Crystals of space group P3m1 that contain sulfur: calculated bulk modulus, Poisson's ratio and lattice parameter a

Using PBE+D3(BJ) as implemented in VASP, we computed the bulk modulus, Poisson's ratio and lattice parameter a of 6 crystals of space group P3m1 that contain sulfur. The table below summarizes these values.

\begin{tabular}{lrrr}
\hline
crystal & bulk modulus (GPa) & Poisson's ratio & a (Å) \\
\hline
PtSnS4 & 44.0 & 0.246 & 3.6065 \\
GeSnSe2S2 & 36.6 & 0.268 & 3.6357 \\
AlGaSeS & 33.1 & 0.247 & 3.6583 \\
GeSnSe3S & 36.8 & 0.264 & 3.6814 \\
Al4TeSe2S & 30.4 & 0.247 & 3.7710 \\
Ga4TeSe2S & 30.8 & 0.234 & 3.8124 \\
\hline
\end{tabular}

The bulk modulus and the lattice parameter a largely run against each other, so a higher bulk modulus mostly comes with a smaller lattice parameter a. An exception is GeSnSe3S: its bulk modulus is higher than that of GeSnSe2S2 (36.8 GPa against 36.6 GPa), yet its lattice parameter a is larger (3.6814 Å against 3.6357 Å). The mean lattice parameter a is 3.6412 Å among the 3 crystals that contain tin and 3.7472 Å among the rest. The lattice parameter a ranges from 3.6065 Å for PtSnS4 up to 3.8124 Å for Ga4TeSe2S.